Computed density of states near the Fermi level and density for crystals that contain copper

For 16 crystals that contain copper, the density of states near the Fermi level and density were calculated with r2SCAN in VASP. The results are given in the following table. Unlike the other columns, the mean atomic mass derives from the chemical formula alone.

```
crystal       structure  DOS within 0.2 eV of the Fermi level (states/eV per atom)  mean atomic mass (u)  density (g/cm³)
NiCuPd4Sn2         Pmmm                                                        0.4                 98.17           10.750
CuAg2Sn          P2_1/m                                                        0.2                 99.50            9.535
Ti3Al2Ni2Cu3       Amm2                                                        0.8                 50.56            6.241
NbCoCu             Imma                                                        0.9                 71.80            8.947
Al2Cu5Rh           R-3m                                                        0.3                 59.33            7.951
InCdCuO3           P3m1                                                        0.4                 56.46            7.599
InCuAgAu          F-43m                                                        0.3                120.80           11.834
CuAuSn2            Pnnm                                                        0.3                124.48            9.897
Cu2PbO3            Cmmm                                                        0.3                 63.71            7.735
InCuSnBi           P3m1                                                        0.5                126.51            8.364
Al6CuIr           P-6m2                                                        0.3                 52.21            5.700
InCu3AuBi         P-6m2                                                        0.3                118.57           10.753
CuSbTe2             R3m                                                        0.4                110.13            5.777
Al4CoCu          P4/mmm                                                        0.5                 38.40            4.181
In4CuAg3           Pmm2                                                        0.3                105.80            8.621
NbCu6Mo          P4/mmm                                                        0.4                 71.27            9.199
```

At 11.834 g/cm³, the density of InCuAgAu is the highest in this set. That of Al4CoCu, at 4.181 g/cm³, is the lowest. As a rule, though not without exceptions, the crystals with the higher density are also those with the higher mean atomic mass. One exception is NiCuPd4Sn2, compared with InCuSnBi. Although the density of NiCuPd4Sn2 is higher (10.750 g/cm³ against 8.364 g/cm³), its mean atomic mass (98.17 u) is lower than that of InCuSnBi (126.51 u). The lower density of InCuSnBi relative to NiCuPd4Sn2, despite its heavier atoms, is explained by volume. Each atom of InCuSnBi occupies 25.118 Å³, compared with 15.164 Å³ in NiCuPd4Sn2. Another case of this kind is found in NbCu6Mo and CuSbTe2. The density of NbCu6Mo, 9.199 g/cm³, is higher than that of CuSbTe2, 5.777 g/cm³. Nevertheless, the mean atomic mass of NbCu6Mo (71.27 u) is lower than that of CuSbTe2 (110.13 u). Density is mean atomic mass over volume per atom, so CuSbTe2 can be less dense than NbCu6Mo while having heavier atoms. Its volume per atom of 31.654 Å³, against 12.865 Å³ for NbCu6Mo, explains the difference. Despite closely similar values of density (5.700 g/cm³ for Al6CuIr, 5.777 g/cm³ for CuSbTe2), the mean atomic mass is 52.21 u for Al6CuIr and 110.13 u for CuSbTe2. Averaged over the 3 crystals that contain gold, the density is 10.828 g/cm³. For the others, the average is 7.738 g/cm³.